The table below lists the substitution energy, distance to the site's neighbours and change in volume per atom of 7 point defects in crystals that contain sulfur, all calculated with MACE-MPA-0 in MACE.

```
crystal     crystal structure                      defect  substitution energy (eV)  mean distance to neighbours (Å)  change in volume (%)
LiScS2                   R-3m  Cl-doped, cell of 28 atoms                     -0.35                             2.78                  0.70
Sb4Te4SeS                  P1  Bi-doped, cell of 30 atoms                      0.42                             3.05                 -0.72
Hg2TeS                    R3m   P-doped, cell of 28 atoms                      0.63                             2.50                 -0.81
ZnCd6Se3S4                R3m   P-doped, cell of 42 atoms                      1.32                             2.50                  0.24
TaAgS3                   Cmcm  Mo-doped, cell of 30 atoms                      1.63                             2.54                 -0.45
MgS                    P6_3mc  Cu-doped, cell of 32 atoms                      2.91                             2.38                 -0.46
CdS                  wurtzite   W-doped, cell of 36 atoms                      3.41                             2.30                 -0.76
```

Here the distance to the site's neighbours and the substitution energy tend to move in opposite directions. Check Mo-doped TaAgS3 and P-doped Hg2TeS for yourself. Mo-doped TaAgS3 has the larger distance to the site's neighbours (2.54 Å, against 2.50 Å for P-doped Hg2TeS), yet its substitution energy (1.63 eV) is higher than that of P-doped Hg2TeS (0.63 eV). Of the crystals in the table, Bi-doped Sb4Te4SeS has the largest distance to the site's neighbours, 3.05 Å, and W-doped CdS the smallest, 2.30 Å.

All defects here are neutral. Their energies refer to atoms exchanged with the pure elements.